For 17 phosphorus-doped crystals, the table gives the distance to the site's neighbours and change in volume per atom as calculated in GPAW 26.7.0 at the PBEsol level.

| crystal | crystal structure | defect | mean distance to neighbours (Å) | change in volume (%) |
|---|---|---|---|---|
| NbAs | I4_1md | P-doped, cell of 36 atoms | 2.5564 | -0.521 |
| Si3As4 | P-43m | P-doped, cell of 28 atoms | 2.2938 | -0.864 |
| Hf2HC | R-3m | P-doped, cell of 28 atoms | 2.4402 | 3.437 |
| CdS | rock salt | P-doped, cell of 32 atoms | 2.6665 | 0.173 |
| ZrHfGe2O8 | I-4 | P-doped, cell of 24 atoms | 1.8031 | 9.304 |
| Si3Ge | Fmm2 | P-doped, cell of 32 atoms | 2.3465 | -0.850 |
| Si3Ge2Sn | P3m1 | P-doped, cell of 36 atoms | 2.4490 | -0.382 |
| Si3Pb | R3m | P-doped, cell of 28 atoms | 2.5324 | -0.310 |
| Si15Ge | P3m1 | P-doped, cell of 48 atoms | 2.3353 | -0.405 |
| Si4Ge7Sn | P3m1 | P-doped, cell of 36 atoms | 2.4341 | 0.288 |
| Pb4SeS3 | R-3m | P-doped, cell of 32 atoms | 2.8954 | -1.462 |
| NbSiC2 | P-4m2 | P-doped, cell of 32 atoms | 2.3700 | 2.502 |
| Zn6Be2TeSeS6 | Pm | P-doped, cell of 32 atoms | 2.2640 | -0.405 |
| LuOs3B2 | P6/mmm | P-doped, cell of 36 atoms | 2.3065 | 1.780 |
| Ge3Sn | R3m | P-doped, cell of 28 atoms | 2.5323 | -0.069 |
| SiGe5Sn2 | I-4 | P-doped, cell of 32 atoms | 2.4198 | 0.511 |
| Si5Ge6Sn | P3m1 | P-doped, cell of 48 atoms | 2.3635 | -0.500 |

The change in volume per atom ranges from -1.462 % for P-doped Pb4SeS3 to 9.304 % for P-doped ZrHfGe2O8. In this table the change in volume per atom and the distance to the site's neighbours show no clear relation.